The table below lists the distance to the site's neighbours, maximum atomic spin moment, gap between filled and empty levels and change in volume per atom of 9 point defects in crystals that contain lanthanum, all calculated with r2SCAN in the unnamed plane-wave code.

<table>
<tr><th>crystal</th><th>crystal structure</th><th>defect</th><th>mean distance to neighbours (Å)</th><th>max. spin moment of an atom (μB)</th><th>gap between filled and empty levels (eV)</th><th>change in volume (%)</th></tr>
<tr><td>La2O3</td><td>P6/mmm</td><td>N-doped, cell of 30 atoms</td><td>2.52</td><td>0.7</td><td>1.122</td><td>0.8</td></tr>
<tr><td>LaAlO3</td><td>R-3c</td><td>25% Pb</td><td>2.28</td><td>0.2</td><td>0.086</td><td>14.0</td></tr>
<tr><td>La2Ti2O7</td><td>Cmc2_1</td><td>Nb-doped, cell of 44 atoms</td><td>1.97</td><td>0.2</td><td>0.000</td><td>0.8</td></tr>
<tr><td>La2Si2O7</td><td>P2_1/m</td><td>25% Bi</td><td>2.09</td><td>0.3</td><td>0.680</td><td>3.5</td></tr>
<tr><td>Ba2LaRuO6</td><td>P-1</td><td>F-doped, cell of 40 atoms</td><td>2.13</td><td>1.7</td><td>0.000</td><td>0.4</td></tr>
<tr><td>LiLa2FeO6</td><td>R-3</td><td>8.33% S</td><td>2.27</td><td>2.5</td><td>0.586</td><td>8.0</td></tr>
<tr><td>Ba2LaNbO6</td><td>C2/m</td><td>16.7% Sn</td><td>2.08</td><td>0.1</td><td>0.000</td><td>0.5</td></tr>
<tr><td>La2MgHfO6</td><td>P2_1/c</td><td>8.33% N</td><td>2.34</td><td>0.7</td><td>1.061</td><td>1.1</td></tr>
<tr><td>La2MgCoO6</td><td>R-3</td><td>Ir-doped, cell of 40 atoms</td><td>1.94</td><td>1.0</td><td>0.000</td><td>1.9</td></tr>
</table>

Crystals with a larger distance to the site's neighbours tend to have a larger gap between filled and empty levels as well, although the trend is not without exceptions. LaAlO3 with 25% Pb and La2Si2O7 with 25% Bi go against this trend. LaAlO3 with 25% Pb has the larger distance to the site's neighbours of the two (2.28 Å against 2.09 Å), yet its gap between filled and empty levels, 0.086 eV, is smaller than that of La2Si2O7 with 25% Bi, 0.680 eV. The largest distance to the site's neighbours in the table belongs to N-doped La2O3 (2.52 Å), the smallest to Ir-doped La2MgCoO6 (1.94 Å).